The table below lists the maximum atomic spin moment and maximum gap near the Fermi level of 11 point defects in crystals that contain nitrogen, as calculated with LAK in VASP. Before these calculations, the structures had been relaxed using r2SCAN.

| crystal | crystal structure | defect | max. spin moment of an atom (μB) | max. gap near the Fermi level (eV) |
|---|---|---|---|---|
| Mg3WN4 | Pmn2_1 | Ta-doped, cell of 32 atoms | 0.17 | 4.100 |
| CaCN2 | R-3m | Ga-doped, cell of 32 atoms | 0.24 | 3.277 |
| Hf2CN4 | P-3m1 | Bi-doped, cell of 28 atoms | 0.13 | 2.310 |
| AlN | zinc blende | Si-doped, cell of 32 atoms | 0.22 | 1.532 |
| Al2GaInN4 | P-42m | N interstitial, cell of 33 atoms | 0.38 | 1.377 |
| KNa2BN2 | I4/mmm | Pb-doped, cell of 30 atoms | 0.42 | 1.309 |
| ScInN2 | P3m1 | Pb-doped, cell of 36 atoms | 0.15 | 0.874 |
| B6P5N | Cm | P vacancy (site 3 of 3), cell of 35 atoms | 0.26 | 0.676 |
| AlIn2N3 | P3m1 | In vacancy (site 2 of 2), cell of 23 atoms | 0.60 | 0.633 |
| Hf2SN2 | P-3m1 | V-doped, cell of 30 atoms | 1.06 | 0.446 |
| SiGe2Sn3N8 | Imm2 | N interstitial, cell of 29 atoms | 0.45 | 0.364 |

The table showed a tendency for the maximum atomic spin moment to be smaller in crystals where the maximum gap near the Fermi level was larger. This tendency did not hold for Ga-doped CaCN2 and Pb-doped ScInN2. Although Ga-doped CaCN2 had the larger maximum gap near the Fermi level (3.277 eV against 0.874 eV), its maximum atomic spin moment of 0.24 μB was larger than the 0.15 μB of Pb-doped ScInN2. The largest maximum gap near the Fermi level in the table was that of Ta-doped Mg3WN4 (4.100 eV), and the smallest was that of the N interstitial in SiGe2Sn3N8 (0.364 eV).